**Point defects in crystals that contain arsenic: outward shift of the neighbours, maximum shift of a host atom and defect formation energy**

The following table presents calculated values of the outward shift of the neighbours, maximum shift of a host atom and defect formation energy for 8 point defects in crystals that contain arsenic. The calculations were performed in MACE 0.3.16 with MACE-MPA-0.

```
crystal,crystal structure,defect,mean outward shift of neighbours (Å),max. shift of a host atom (Å),defect formation energy (eV)
Ga2In3AsP4,R3m,"As-on-P antisite (site 3 of 4), cell of 30 atoms",0.070,0.091,0.11
Al3Ga3Bi2As4,Cm,"Ga-on-As antisite (site 2 of 2), cell of 48 atoms",-0.029,0.115,1.15
TaNbAsP,Imm2,"Ta vacancy, cell of 35 atoms",-0.058,0.119,2.31
Ga3Sb2As,P3m1,"As-on-Sb antisite (site 1 of 2), +3% biaxial strain in the (0001) plane, cell of 24 atoms",-0.120,0.158,-0.28
Sc2ZrAs2Se2,Pmmm,"Se vacancy (next to 2 Sc and 2 Zr), cell of 27 atoms",0.181,0.181,2.49
Al5GaAs6,P3m1,"Ga vacancy, cell of 47 atoms",-0.269,0.270,2.96
MnCuAs,P4/nmm,"As vacancy, cell of 23 atoms",-0.197,0.403,1.36
AlGaSbAs,Pmm2,"Al vacancy, cell of 31 atoms",-0.258,0.404,1.75
```

In most cases, a larger maximum shift of a host atom is accompanied by a smaller outward shift of the neighbours. The tendency does not hold for the Se vacancy in Sc2ZrAs2Se2 and the Ga-on-As antisite in Al3Ga3Bi2As4. The maximum shift of a host atom is 0.181 Å for the Se vacancy in Sc2ZrAs2Se2 and 0.115 Å for the Ga-on-As antisite in Al3Ga3Bi2As4, but the outward shift of the neighbours of the Se vacancy in Sc2ZrAs2Se2, 0.181 Å, is larger than the -0.029 Å of the Ga-on-As antisite in Al3Ga3Bi2As4. The outward shift of the neighbours ranges from -0.269 Å for the Ga vacancy in Al5GaAs6 to 0.181 Å for the Se vacancy in Sc2ZrAs2Se2. The defect energies refer to neutral defects, with atoms exchanged with the pure elements.